This table summarises the formation energy, lattice parameter a and density of 13 crystals of space group P31m that contain germanium. The values are not measured but were calculated with PET-OMat-S in UPET 0.3.1.

```
crystal,formation energy (eV/atom),a (Å),density (g/cm³)
Si5Ge,0.017,6.727,2.8
Si2GeSn,0.088,7.121,4.2
Zn3Si2GeC3S3,-0.100,5.816,4.3
Si8GeSn3,0.143,7.068,3.7
SiGe2Sn,0.085,7.236,4.7
Si6GeSn5,0.120,7.318,4.3
Si5Ge4Sn3,0.116,7.172,4.3
Si5GeC6,-0.149,5.400,3.7
Si6Ge5Sn,0.053,6.934,3.9
Mg3SiGe2N6,-0.577,5.538,3.8
TiCoGe,-0.601,6.203,7.2
Zn3SiGe2C3S3,-0.034,5.891,4.6
SiGe6Sn5,0.043,7.462,5.1
```

Of the crystals listed, SiGe6Sn5 has the largest lattice parameter a, at 7.462 Å, and Si5GeC6 the smallest lattice parameter a, at 5.400 Å. In general, the lattice parameter a increases with the formation energy, although the correspondence is not strict.

Si8GeSn3 departs from this tendency. Its formation energy is higher than that of SiGe6Sn5 (0.143 eV/atom against 0.043 eV/atom), yet its lattice parameter a is smaller (7.068 Å against 7.462 Å). Of the crystals in the table, 7 contain tin. Their mean lattice parameter a is 7.187 Å, while that of the remaining crystals is 5.929 Å.